This exercise uses calculated data for 9 crystals that contain oxygen. The table gives band gaps, obtained with PBEsol+D3 in GPAW. The crystal structures were relaxed beforehand with PBE. The mean atomic masses require no calculation. They are taken from the formulas.

\begin{tabular}{lrr}
\hline
crystal & mean atomic mass (u) & band gap (eV) \\
\hline
Al2TeO6 (P-42\_1m) & 30.84 & 0.00 \\
LiAlO2 (P4\_12\_12) & 16.48 & 4.51 \\
SnSiO4 (Cmmm) & 35.13 & 1.77 \\
Li2Al2Si3GeO12 (P1) & 20.84 & 4.47 \\
LiInO2 (P4/mmm) & 38.44 & 0.00 \\
Li4Te6CO (P-62m) & 68.45 & 0.00 \\
MgO (P4\_2/mnm) & 20.15 & 3.28 \\
MgCd2PbO4 (Amm2) & 65.04 & 0.90 \\
CuSbSO (R3m) & 58.34 & 0.53 \\
\hline
\end{tabular}

Split the table into two groups. The 3 crystals that contain aluminium have a mean band gap of 2.99 eV. The others have a mean of 1.08 eV. Next we compare the band gap with the mean atomic mass. Crystals with a larger band gap mostly have a lower mean atomic mass. MgCd2PbO4 and Al2TeO6 run against this tendency. Although MgCd2PbO4 has the larger band gap (0.90 eV, compared with 0.00 eV for Al2TeO6), its mean atomic mass of 65.04 u is higher than the 30.84 u of Al2TeO6.